Values of band gap and lattice parameter b for crystals of space group Cmmm that contain silicon

This table gives calculated band gap and lattice parameter b for 8 crystals of space group Cmmm that contain silicon. The calculations used PBE and were run in ABINIT. The mean atomic mass is not a calculated result but follows directly from the chemical formula.

```
crystal    band gap (eV)  mean atomic mass (u)  b (Å)
HfSiO4               1.9                    45  6.567
SnSiO4               1.8                    35  6.495
ZrSiO4               1.4                    31  6.614
SiGeSn2O8            1.1                    39  6.566
TiNbSi2              0.0                    49  4.548
TiTaSi2              0.0                    71  4.565
ZrTiSi2              0.0                    49  4.546
TiSi                 0.0                    38  4.207
```

Crystals with a larger band gap generally have a larger lattice parameter b as well. Against this tendency, the lattice parameter b of HfSiO4 is smaller than that of ZrSiO4, 6.567 Å as opposed to 6.614 Å, even though HfSiO4 has the larger band gap of the two (1.9 eV as opposed to 1.4 eV). Values of the lattice parameter b extend from 6.614 Å in the case of ZrSiO4 to 4.207 Å in the case of TiSi.